For 8 point defects in crystals that contain tellurium, the table gives the maximum shift of a host atom, maximum gap near the Fermi level and outward shift of the neighbours as calculated with rev-vdW-DF2 in VASP.

```
crystal     crystal structure                                                                       defect  max. shift of a host atom (Å)  max. gap near the Fermi level (eV)  mean outward shift of neighbours (Å)
WMoTe2Se2               P-6m2                                          Te-on-Se antisite, cell of 24 atoms                          0.051                                 0.6                                 0.050
Ge2As2Te5               P-3m1                                          Ge-on-As antisite, cell of 36 atoms                          0.133                                 0.2                                 0.033
WMoTe3Se                 P3m1                                           W-on-Mo antisite, cell of 24 atoms                          0.007                                 0.7                                 0.000
WMo3Te6Se2                 Pm                            Se-on-Te antisite (site 1 of 6), cell of 24 atoms                          0.053                                 0.7                                -0.050
GeBiSb3Te7               P3m1                            Sb-on-Te antisite (site 4 of 7), cell of 36 atoms                          0.087                                 0.2                                -0.079
MoTe2                P6_3/mmc  Mo-on-Te antisite, −2% biaxial strain in the (0001) plane, cell of 24 atoms                          0.149                                 0.3                                -0.148
WMoTe4                  P-6m2                           Mo-on-Te antisite (next to 3 Mo), cell of 24 atoms                          0.158                                 0.2                                -0.155
W4Te3Se5                   Pm                             W-on-Te antisite (site 2 of 3), cell of 24 atoms                          0.266                                 0.3                                -0.217
```

A larger outward shift of the neighbours mostly goes with a smaller maximum shift of a host atom in this table. Compare the Ge-on-As antisite in Ge2As2Te5 with the Se-on-Te antisite in WMo3Te6Se2. The outward shift of the neighbours of the Ge-on-As antisite in Ge2As2Te5 is larger (0.033 Å against -0.050 Å), while its maximum shift of a host atom is larger (0.133 Å against 0.053 Å). At the top of the range of outward shift of the neighbours is the Te-on-Se antisite in WMoTe2Se2 with 0.050 Å. At the bottom is the W-on-Te antisite in W4Te3Se5 with -0.217 Å.